The table below lists the electron affinity, mean nearest-neighbour distance, surface energy and ionisation energy of 6 films with (100) faces that contain sulfur, all calculated with LDA in GPAW 26.7.0.

| crystal | crystal structure | film | electron affinity (eV) | mean nearest-neighbour distance (Å) | surface energy (J/m²) | ionisation energy (eV) |
|---|---|---|---|---|---|---|
| Li2Bi2Se3S(100) | Imm2 | 11.2 Å | 4.328 | 2.630 | 0.31 | 5.02 |
| LiAgS(100) | Cmcm | 4.5 Å | 3.464 | 2.328 | 0.43 | 5.72 |
| Zn3SeS2(100) | Imm2 | 3.8 Å | 3.463 | 2.234 | 0.51 | 6.10 |
| Ga2S3(100) | Imm2 | 7.3 Å | 4.324 | 2.219 | 0.59 | 6.53 |
| CuAsS(100) | Pnma | 11.2 Å | 4.436 | 2.221 | 0.62 | 4.54 |
| BeGaAgS3(100) | P-1 | 14.6 Å | 5.548 | 2.168 | 1.01 | 6.44 |

The mean nearest-neighbour distance ranges from 2.168 Å for BeGaAgS3(100) up to 2.630 Å for Li2Bi2Se3S(100). If you sort the crystals by surface energy, the mean nearest-neighbour distance generally falls as you go, if not at every single step. CuAsS(100) goes against this: its surface energy is higher than that of Ga2S3(100) (0.62 J/m² against 0.59 J/m²), yet its mean nearest-neighbour distance is larger (2.221 Å against 2.219 Å).